Here we compare density, minimum direct gap and mean nearest-neighbour distance for 16 crystals that contain silver. The values come from calculations with WC, run in SIESTA 5.4.2. Unlike the other values, the mean atomic mass is not computed. It is read off the formula.

```
crystal,density (g/cm³),minimum direct gap (eV),mean atomic mass (u),mean nearest-neighbour distance (Å)
AgBiSe2 (R3m),6.6,1.302,118.7,2.6851
AlAgO2 (Pna2_1),5.5,0.988,41.7,1.9078
Ag2CO3 (P2_1/m),6.3,1.190,46.0,1.6106
Sc2AgAsSe2 (I-4m2),4.4,1.407,71.8,2.5806
AgBr (rock salt),6.8,2.768,93.9,2.8469
Ag5Cl4F (I4/mmm),5.8,1.320,70.0,2.4895
Li2AgF3 (P-3m1),4.9,2.300,29.8,2.0991
BaLiAgGeSe4 (I-4),5.2,0.627,80.1,2.5789
AlAgS2 (P3m1),4.5,1.801,49.7,2.4129
RbAgO (I4/mmm),4.8,1.445,69.8,2.3030
LaAgO2 (P6_3/mmc),6.1,2.925,69.7,2.1309
BaAg2Se2 (I4/mmm),7.0,0.787,102.2,2.8950
Cs2AgBiBr6 (Fm-3m),5.0,2.227,106.2,3.0118
LiAg2Br3 (Cmmm),5.6,2.778,77.1,2.8101
GaAgO2 (P6_3/mmc),7.2,1.692,52.4,2.0293
K2AgP (Cmcm),3.3,1.240,54.3,2.8862
```

In this table, mean nearest-neighbour distance and minimum direct gap show no clear relation. Of all the crystals here, LaAgO2 has the largest minimum direct gap. Its value is 2.925 eV. The smallest minimum direct gap is that of BaLiAgGeSe4, 0.627 eV.